## Computed bulk modulus, mean nearest-neighbour distance, shear modulus and Poisson's ratio of crystals that contain zinc

This table gives computed bulk modulus, mean nearest-neighbour distance, shear modulus and Poisson's ratio for 11 crystals that contain zinc. The calculations used PET-MAD-S 1.6 as implemented in UPET 0.3.1.

```
crystal,structure,bulk modulus (GPa),mean nearest-neighbour distance (Å),shear modulus (GPa),Poisson's ratio
ZnHg2Te3,Cc,42.10,2.7108,16.1,0.3304
Zn3Be2Te3SeS,Pm,56.18,2.3726,29.2,0.2786
Zn3Cd3Te4SeS,Pm,45.46,2.5818,18.7,0.3188
ZnSnTe2,P4/mmm,46.96,3.0301,27.4,0.2562
ZnCdTe2,Pmc2_1,42.20,2.6962,15.9,0.3327
Zn3Te2Se,Imm2,50.32,2.5252,25.7,0.2815
ZnSiBi2,R3m,42.27,2.6875,19.7,0.2983
Zn5Te3Se2,R3m,51.46,2.5393,26.7,0.2794
Mg3Zn2CdSe3S3,Cm,56.04,2.4444,22.2,0.3253
ZnPbS2,R3m,43.55,2.4992,19.2,0.3078
Mg2ZnHgTe3S,Pmm2,42.01,2.6012,16.7,0.3247
```

- The mean nearest-neighbour distance spans from 2.3726 Å for Zn3Be2Te3SeS to 3.0301 Å for ZnSnTe2.
- In most cases, the crystals with a higher bulk modulus have a smaller mean nearest-neighbour distance.
- Compare ZnSnTe2 with Mg2ZnHgTe3S. The bulk modulus is higher for ZnSnTe2 (46.96 GPa against 42.01 GPa). The mean nearest-neighbour distance is larger for ZnSnTe2 (3.0301 Å against 2.6012 Å).